This table contains 7 crystals of three elements with their elastic constant C11 and Young's modulus, calculated with PET-OMAD-S+D3(BJ) in UPET 0.3.1.

```
crystal	C11 (GPa)	Young's modulus (GPa)
Zr3Si3N8 (P-6)	78.75	49.19
YSc2N3 (P-3m1)	396.91	370.32
BiSb3Se6 (R3m)	82.13	59.48
BaHfS3 (P4mm)	185.34	120.76
BaTiO3 (cubic perovskite)	315.98	289.04
Mg4AsCl5 (P-62m)	50.87	32.66
Ga2SbAs (P-4m2)	112.05	86.13
```

The ranking by Young's modulus and the ranking by elastic constant C11 are identical for all entries. Elastic constant C11 ranges from 50.87 GPa for Mg4AsCl5 to 396.91 GPa for YSc2N3.